Table of band gaps for crystals of three elements

The 12 crystals of three elements in this table are compared by band gaps. The calculations used PBE0 and were run in VASP. The structures were not relaxed with the method used here but were obtained earlier with rev-vdW-DF2. The mean atomic mass is obtained from the formula alone and is not an outcome of the calculations.

\begin{tabular}{lrrr}
\hline
crystal & structure & band gap (eV) & mean atomic mass (u) \\
\hline
MnPS3 & C2/m & 3.478 & 36.4 \\
Pb2SeS & Amm2 & 1.891 & 131.4 \\
MgSnO2 & P4/nmm & 3.491 & 43.8 \\
Al3B5N8 & Pmm2 & 4.916 & 15.4 \\
MoTeSe & P-6m2 & 1.550 & 100.8 \\
MoTeSe & P6\_3mc & 1.767 & 100.8 \\
CdSn3O4 & C2/m & 2.286 & 66.6 \\
AlBN2 & P-6m2 & 4.375 & 16.5 \\
Sc4PbTe7 & P-3m1 & 1.623 & 106.7 \\
WMoSe4 & P-6m2 & 2.129 & 99.3 \\
Al2PBr & P-6m2 & 0.000 & 41.2 \\
Sn2OF2 & C2/m & 3.965 & 58.3 \\
\hline
\end{tabular}

Sorted by mean atomic mass, the crystals fall roughly into the reverse order by band gap. A higher mean atomic mass usually comes with a smaller band gap. Compare Pb2SeS (mean atomic mass 131.4 u, band gap 1.891 eV) with Al2PBr (mean atomic mass 41.2 u, band gap 0.000 eV). The mean atomic mass is higher for Pb2SeS, but the band gap is larger, contrary to the tendency. The mean band gap is 1.647 eV for the 3 crystals that contain tellurium and 2.948 eV for all others.